### Crystals that contain palladium: longitudinal speed of sound, elastic constant C44 and elastic constant C13

We calculated the longitudinal speed of sound, elastic constant C44 and elastic constant C13 of 19 crystals that contain palladium with PET-OMat-S, using UPET. The results are listed below.

| crystal | longitudinal speed of sound (km/s) | C44 (GPa) | C13 (GPa) |
|---|---|---|---|
| BaPd2Bi2 (P4/mmm) | 2.8 | 17 | 43.01 |
| Hg2Pd (P4/mmm) | 2.7 | 21 | 53.61 |
| Au5Pd3Sn8 (P-3m1) | 3.1 | 28 | 62.67 |
| InCuPd2 (P3m1) | 3.9 | 42 | 92.15 |
| CuPd2Sb (P3m1) | 3.7 | 52 | 95.98 |
| InPd2Sb (P4/mmm) | 3.5 | 23 | 97.24 |
| FePd (R-3m) | 5.0 | 60 | 97.70 |
| CoNiPd (P3m1) | 5.4 | 70 | 102.42 |
| Fe4CoPd5 (P4/mmm) | 4.9 | 97 | 108.31 |
| CuAuPd2 (P3m1) | 4.0 | 38 | 108.73 |
| NiPd5 (P-3m1) | 4.5 | 41 | 111.78 |
| MnCoNi3Pd3 (P-4m2) | 5.0 | 95 | 120.96 |
| MnFePd2 (P4/mmm) | 4.5 | 80 | 121.45 |
| Fe3PdPt3 (R3) | 4.3 | 48 | 124.68 |
| Ni2PdPt (R3m) | 4.8 | 69 | 125.20 |
| FeNiPdPt (R3m) | 4.7 | 59 | 125.53 |
| MnFe3Pd2Pt2 (P4mm) | 4.5 | 93 | 129.02 |
| FePdRh2 (P4mm) | 5.1 | 105 | 131.30 |
| MnFeNi4Pd2 (P4/mmm) | 5.5 | 117 | 137.08 |

Crystals with a higher elastic constant C44 mostly have a higher elastic constant C13 as well. Fe4CoPd5 and FeNiPdPt go against this tendency. Fe4CoPd5 has the higher elastic constant C44 (97 GPa against 59 GPa), yet its elastic constant C13 is lower: 108.31 GPa against 125.53 GPa. CoNiPd is another exception: it has the higher elastic constant C44 (70 GPa against 48 GPa for Fe3PdPt3), yet its elastic constant C13 is lower (102.42 GPa against 124.68 GPa).